The following table holds 16 films with (0001) faces together with their mean nearest-neighbour distance and surface energy, all calculated by me with PET-OMat-S in UPET 0.3.1.

```
crystal,crystal structure,film,mean nearest-neighbour distance (Å),surface energy (J/m²)
Mn3Pt(0001),P6_3/mmc,6.0 Å,2.524,2.2
Sr3CrN3(0001),P6_3/m,13.1 Å,2.106,0.5
Pt2Sn3(0001),P6_3/mmc,6.5 Å,2.734,0.6
Zn(0001),hcp,7.4 Å,2.711,0.4
Fe3Ni2(0001),R-3m,8.1 Å,2.347,2.2
Te(0001),P3_121,8.0 Å,2.804,0.4
Ni(0001),hcp,4.1 Å,2.424,1.9
Li2AuP(0001),P6_3/mmc,7.8 Å,2.530,0.4
Ga(0001),R-3m,12.3 Å,2.687,0.7
MgCd3(0001),P6_3/mmc,12.6 Å,3.102,0.4
B6P(0001),R-3m,7.9 Å,1.733,3.1
Ag3As(0001),P6_3/mmc,4.8 Å,2.889,0.5
NbCo3(0001),P6_3/mmc,4.1 Å,2.459,2.3
CrSn2(0001),P6_222,7.4 Å,2.913,0.4
Mn3Sn(0001),P6_3/mmc,6.5 Å,2.635,1.3
Al3Pt2(0001),P-3m1,15.7 Å,2.548,1.4
```

The mean nearest-neighbour distance is nearly the same for Mn3Pt(0001) and Li2AuP(0001) (2.524 Å and 2.530 Å), yet their surface energies differ clearly: 2.2 J/m² and 0.4 J/m². Crystals with a larger mean nearest-neighbour distance mostly have a lower surface energy. I note an exception in Pt2Sn3(0001) and Li2AuP(0001): Pt2Sn3(0001) has the larger mean nearest-neighbour distance (2.734 Å, against 2.530 Å for Li2AuP(0001)), while its surface energy of 0.6 J/m² is higher than the 0.4 J/m² of Li2AuP(0001).